A look at the Young's modulus and elastic constant C13 of crystals that contain iron

Using SevenNet 0.13.0 and SevenNet-l3i5, I worked out the Young's modulus and elastic constant C13 of 17 crystals that contain iron. The results are gathered in the table.

```
crystal,Young's modulus (GPa),C13 (GPa)
FePb2 (I4/mcm),29.76,67.2
CdFeCoPb (P4mm),52.36,85.8
Cr2FeRuN (P4/mmm),96.29,130.2
ScNbFeRu (P4mm),101.73,124.8
V2MnFe (P4/mmm),117.08,201.0
Fe8Co7Pt (P4/mmm),133.49,108.5
V2FeRu (P4/mmm),148.22,237.8
MnFe2 (CdI2 type),154.21,82.1
AlGaFePd (P4mm),154.72,185.3
Fe3Co4Ni (P-6m2),181.23,108.8
Fe2Ni5Pt (P4/mmm),183.35,153.4
FeNi4Pt2 (R-3m),184.84,173.2
NbMnFe4 (P-6m2),185.62,81.9
MnFeCo6 (P4/mmm),200.81,166.7
MnFeNi9Pt (P4mm),206.13,165.6
FeCoNi2 (R-3m),218.77,26.1
FeNiIr2 (P4/mmm),258.25,231.3
```

If I sort the table by elastic constant C13, V2FeRu comes out on top at 237.8 GPa and FeCoNi2 at the bottom at 26.1 GPa. The elastic constant C13 tells me little about the Young's modulus here. The two do not seem to be related in any clear way. Splitting the table in two, I get a mean elastic constant C13 of 99.2 GPa for the 5 crystals that contain cobalt and of 152.8 GPa for the rest.